This entry collects calculated values of the density, volume per atom and formation energy for 10 crystals of space group P-4m2. All calculations were carried out in SevenNet 0.13.0 at the SevenNet-0+D3(BJ) level.

```
crystal     density (g/cm³)  volume per atom (Å³)  formation energy (eV/atom)
In4BiSb3               5.98                 35.88                       0.001
In2BiAs                6.41                 33.24                      -0.001
MgMnTe2                4.36                 31.81                      -0.430
Al4BiSb3               4.74                 29.90                      -0.025
CuAgCl2                4.54                 22.14                      -0.462
Al2AsP                 3.09                 21.47                      -0.512
Rb4AlGa3O8             4.09                 17.94                      -2.015
YNbO4                  5.97                 11.39                      -2.967
Zr3TiO8                5.64                 11.02                      -3.268
GaAlN2                 4.73                 10.95                      -1.082
```

The largest volume per atom in the table belongs to In4BiSb3 (35.88 Å³), the smallest to GaAlN2 (10.95 Å³). Crystals with a higher formation energy tend, on the whole, to have a larger volume per atom as well.

One departure from this pattern concerns GaAlN2 and YNbO4. The formation energy of GaAlN2 is higher (-1.082 eV/atom against -2.967 eV/atom), while its volume per atom is smaller (10.95 Å³ against 11.39 Å³). For the subset of 3 crystals that contain bismuth, the average volume per atom amounts to 33.01 Å³, whereas the other crystals give an average of 18.10 Å³.